**Table of formation energy and band gap for crystals of space group P2**

For 16 crystals of space group P2 I give here the formation energy and band gap. The values come from my own calculations with PBE, run in VASP 6.6.1. Of the quantities listed, only the mean atomic mass is not a calculated value, because it is given by the formula.

| crystal | formation energy (eV/atom) | band gap (eV) | mean atomic mass (u) |
|---|---|---|---|
| TiSiCO6 | -2.20 | 3.632 | 20 |
| SiGeCO6 | -1.67 | 4.226 | 23 |
| Li2ZnGe2O6 | -1.75 | 2.780 | 29 |
| Ag2Si2O5 | -1.83 | 1.123 | 39 |
| LiAlW2O8 | -2.35 | 3.030 | 44 |
| SiGePbO6 | -1.59 | 1.488 | 45 |
| Hf2TiGeO8 | -2.91 | 3.029 | 50 |
| ZrHf2TiO8 | -3.40 | 2.975 | 52 |
| MgCdW2O8 | -2.14 | 3.092 | 53 |
| WSiGeS6 | -0.20 | 0.356 | 53 |
| ZrHfGe2S8 | -0.74 | 1.195 | 56 |
| In3Cu5O4 | -0.46 | 0.000 | 61 |
| Zr3WSi5Ge3 | -0.41 | 0.000 | 68 |
| HfTi2VSe8 | -0.85 | 0.000 | 80 |
| TiVWGe6 | -0.17 | 0.000 | 80 |
| W5Mo3 | 0.00 | 0.000 | 151 |

Compare ZrHf2TiO8 and WSiGeS6: similar mean atomic mass, 52 u and 53 u, but distinctly different band gap, 2.975 eV and 0.356 eV. I see a general tendency for the band gap to be smaller in crystals whose mean atomic mass is higher. The band gap of MgCdW2O8 is larger than that of Ag2Si2O5 (3.092 eV against 1.123 eV), even though MgCdW2O8 has the higher mean atomic mass (53 u against 39 u). A mean band gap of 2.538 eV for the 10 crystals that contain oxygen stands against a mean of 0.259 eV for all others.